Using VASP and PBE+U, we calculated the volume per atom and net spin moment per atom of 14 crystals that contain chromium, and the table that follows lists them for each crystal.

```
crystal             volume per atom (Å³)  net moment per atom (μB)
Mn7Cr4CoO16 (C222)                 11.36                     0.071
CrCdNiO4 (Cmcm)                    13.00                     0.000
Cs3CrO3 (P2_13)                    29.09                     0.429
Cs2CrO3 (Cmce)                     23.01                     0.000
Ca3MnCrO6 (R-3c)                   12.15                     0.636
Cr3CoO7 (R-3)                      11.41                     0.273
V4Cr2O11 (C2/m)                    11.67                     0.588
Cr2GeO5 (Cmc2_1)                   12.58                     0.750
K2CrO3 (Cmce)                      17.97                     0.000
Sr3LaCr2O8 (Amm2)                  13.54                     0.071
Ca3CrO4F (I4/mcm)                  13.05                     0.000
Cr3Co9O16 (C222)                   10.51                     0.464
EuCrPb3 (Pbcm)                     29.54                     0.807
NaCr2O4 (Pnma)                     10.34                     0.714
```

Knowing the net spin moment per atom of a crystal here tells you little about its volume per atom, since the two show no clear connection.